# Crystals of space group P4/nmm: density and mean nearest-neighbour distance

Below are calculated values of density and mean nearest-neighbour distance for 16 crystals of space group P4/nmm. The calculations used r2SCAN in GPAW. The column of mean atomic mass comes from the formula, not from the calculations.

```
crystal   density (g/cm³)  mean atomic mass (u)  mean nearest-neighbour distance (Å)
CuW                 14.59                 123.7                                2.580
TiAu                12.00                 122.4                                2.724
LaRh2As2             8.77                  98.9                                2.641
ZrWN                11.07                  96.4                                2.219
NbWC                12.21                  96.3                                2.094
PbClF                7.11                  87.2                                2.716
CuMo                 9.50                  79.7                                2.567
LaFeAsO              6.87                  71.4                                2.343
Cu2Ge                8.10                  66.6                                2.467
WMoSi4               8.07                  65.4                                2.590
BaNiS2               4.96                  65.0                                2.523
KLiTe                3.21                  57.9                                3.090
CoSiGe               6.51                  53.2                                2.350
CsLiCl2              3.08                  52.7                                2.688
SrClF                3.96                  47.4                                2.699
TiAlN2               4.76                  25.7                                2.025
```

Knowing the density of a crystal in this table says little about its mean nearest-neighbour distance.